### Calculated formation energy and density of crystals that contain tantalum

Using VASP, we computed the formation energy and density of 6 crystals that contain tantalum at the PBE+SOC level. The results are listed in the table.

```
crystal   structure  formation energy (eV/atom)  density (g/cm³)
Ta3Ag    Cu3Au type                        0.28             15.0
TaW2Mo        F-43m                       -0.10             16.3
TaNbW2        F-43m                       -0.05             15.7
TaCuW2        F-43m                        0.25             16.2
TaW3           Ama2                        0.05             18.2
TaReW2        F-43m                       -0.13             18.9
```

Of all entries, the density is highest for TaReW2, at 18.9 g/cm³, and lowest for Ta3Ag, at 15.0 g/cm³. A higher formation energy is, for most of the crystals, accompanied by a lower density. This trend is not without exceptions. TaCuW2 has a higher formation energy than TaNbW2 (0.25 eV/atom against -0.05 eV/atom), yet its density is higher (16.2 g/cm³ against 15.7 g/cm³).